A table of maximum instantaneous d-shell moment, Sommerfeld coefficient, quasiparticle mass enhancement and maximum lasting d-shell moment for crystals of space group R3

Using w2dynamics with PBEsol+DMFT, the maximum instantaneous d-shell moment, Sommerfeld coefficient, quasiparticle mass enhancement and maximum lasting d-shell moment were calculated for 6 crystals of space group R3, and the table below gives the values. Structural relaxation had already been done with r2SCAN, and the calculations use those structures. The DMFT results are for the paramagnetic state at 600 K.

| crystal | max. instantaneous moment of a d shell (μB) | Sommerfeld coefficient γ (mJ/(K²·mol of atoms)) | mass enhancement | max. lasting moment of a d shell (μB) |
|---|---|---|---|---|
| TaWMoAs3 | 1.77 | 1.5 | 1.06 | 0.146 |
| TaWMoN3 | 1.68 | 1.3 | 1.06 | 0.117 |
| TaWMoP3 | 1.73 | 1.2 | 1.04 | 0.110 |
| Co3PdSi3Ge | 1.34 | 1.3 | 1.24 | 0.096 |
| Co3IrSi4 | 1.32 | 0.4 | 1.27 | 0.078 |
| PdPt3Te5Se3 | 0.80 | 1.1 | 1.01 | 0.037 |

In most cases, a crystal with a larger maximum instantaneous d-shell moment also has a larger maximum lasting d-shell moment. Compared with TaWMoN3, TaWMoP3 has the larger maximum instantaneous d-shell moment (1.73 μB against 1.68 μB). Even so, its maximum lasting d-shell moment is smaller: 0.110 μB against 0.117 μB. A mean maximum lasting d-shell moment of 0.124 μB is found for the 3 crystals that contain molybdenum, compared with 0.070 μB for the others.

Whether all of these crystals can actually be made is not shown by calculations of this kind, and some of them exist only on paper.